Using VASP with PBE, maximum atomic spin moment, density of states near the Fermi level and maximum shift of a host atom were computed for 8 oxygen interstitials, and these values make up the table below.

```
crystal   crystal structure                            defect  max. spin moment of an atom (μB)  DOS within 0.4 eV of the Fermi level (states/eV per atom)  max. shift of a host atom (Å)
VAlAg2O4              P-3m1  O interstitial, cell of 33 atoms                              1.40                                                      0.228                          0.320
MoSnO4                 Cmmm  O interstitial, cell of 25 atoms                              1.33                                                      0.287                          0.505
MgFeO2                 R-3m  O interstitial, cell of 29 atoms                              3.67                                                      0.328                          0.465
AlCo              CsCl type  O interstitial, cell of 33 atoms                              0.00                                                      0.465                          0.409
Fe3N                 P6_322  O interstitial, cell of 25 atoms                              2.31                                                      0.888                          0.221
Ni2Pd             CdI2 type  O interstitial, cell of 28 atoms                              0.77                                                      1.448                          0.270
Ni3Pd            Cu3Au type  O interstitial, cell of 33 atoms                              0.72                                                      1.515                          0.160
Ni                      fcc  O interstitial, cell of 28 atoms                              0.65                                                      1.533                          0.132
```

At the top of the range stands the O interstitial in Ni, with a density of states near the Fermi level of 1.533 states/eV per atom. At the bottom stands the O interstitial in VAlAg2O4, with 0.228 states/eV per atom. If the rows are compared pairwise, the one with the higher density of states near the Fermi level usually has the smaller maximum shift of a host atom. Against the tendency, the O interstitial in MgFeO2 combines a higher density of states near the Fermi level than the O interstitial in VAlAg2O4 (0.328 states/eV per atom against 0.228 states/eV per atom) with a maximum shift of a host atom that is larger (0.465 Å against 0.320 Å). The 3 crystals that contain nickel have a mean density of states near the Fermi level of 1.499 states/eV per atom. The others average 0.439 states/eV per atom.